**Maximum atomic spin moment and maximum gap near the Fermi level of point defects in crystals that contain lithium**

The table lists the maximum atomic spin moment and maximum gap near the Fermi level of 9 point defects in crystals that contain lithium, as calculated with PBEsol in Quantum ESPRESSO.

```
crystal    crystal structure                                                                 defect  max. spin moment of an atom (μB)  max. gap near the Fermi level (eV)
NaLiTa2O6                 R3                                           Na vacancy, cell of 39 atoms                              0.06                               4.537
BaSrLi2F6             P4/mmm                                                               12.5% Cd                              0.09                               4.622
LiNbZnO4              P4_122                                             Ti-doped, cell of 28 atoms                              0.11                               2.921
LiAlO2                  R-3m                       14.3% Cd, +1% biaxial strain in the (0001) plane                              0.14                               4.886
LiInO2              I4_1/amd  Li vacancy, +1.2% biaxial strain in the (001) plane, cell of 31 atoms                              0.15                               1.863
Li3BS3                  Pnma                                             Ge-doped, cell of 28 atoms                              0.16                               1.523
Li2H2SeO5               P2_1                                                                   5% N                              0.54                               2.387
Li2CrO4                 Cmcm                              O vacancy (2-fold site), cell of 27 atoms                              0.92                               1.939
LiMnF3                   R-3                                             Cd-doped, cell of 40 atoms                              4.10                               1.016
```

Crystals with a larger maximum gap near the Fermi level tend to have a smaller maximum atomic spin moment. An exception is LiAlO2 with 14.3% Cd: its maximum gap near the Fermi level is larger than that of the Na vacancy in NaLiTa2O6 (4.886 eV against 4.537 eV), yet its maximum atomic spin moment is larger (0.14 μB against 0.06 μB). The largest maximum gap near the Fermi level in the table is found for LiAlO2 with 14.3% Cd (4.886 eV), the smallest for Cd-doped LiMnF3 (1.016 eV).